Distance to the site's neighbours, gap between filled and empty levels and maximum atomic spin moment of point defects in crystals that contain sulfur

The following table gives distance to the site's neighbours, gap between filled and empty levels and maximum atomic spin moment for 12 point defects in crystals that contain sulfur, as calculated by VASP at the r2SCAN level.

| crystal | crystal structure | defect | mean distance to neighbours (Å) | gap between filled and empty levels (eV) | max. spin moment of an atom (μB) |
|---|---|---|---|---|---|
| K2SeS2 | Cmc2_1 | P-doped, cell of 30 atoms | 2.081 | 1.020 | 0.260 |
| W2MoSe2S4 | – | 16.7% Fe, sheet | 2.305 | 0.251 | 1.552 |
| TiSn3S8 | R-3m | P-doped, cell of 24 atoms | 2.585 | 0.598 | 0.333 |
| ZnIn2S4 | I-4 | 10% Sn | 2.588 | 0.093 | 0.182 |
| MgS | rock salt | P-doped, cell of 54 atoms | 2.616 | 0.000 | 0.267 |
| CdS | rock salt | Mn-doped, cell of 32 atoms | 2.658 | 0.348 | 4.458 |
| CrCuS2 | R3m | Sn-doped, cell of 28 atoms | 2.674 | 0.000 | 3.013 |
| W2MoSe3S3 | – | Br-doped, sheet, cell of 27 atoms | 2.694 | 0.283 | 0.489 |
| Zn2CdS3 | P3m1 | Sb-doped, cell of 24 atoms | 2.698 | 0.000 | 0.252 |
| MnS | R-3m | Sb-doped, cell of 28 atoms | 2.759 | 0.143 | 4.355 |
| NbTl3S4 | I-43m | 8.33% Hg | 2.977 | 0.328 | 0.309 |
| K2S | antifluorite | P-doped, cell of 24 atoms | 3.295 | 0.000 | 0.346 |

Across the listed crystals, maximum atomic spin moment and distance to the site's neighbours vary without a clear connection. The largest value of maximum atomic spin moment belongs to Mn-doped CdS (4.458 μB), the smallest to ZnIn2S4 with 10% Sn (0.182 μB).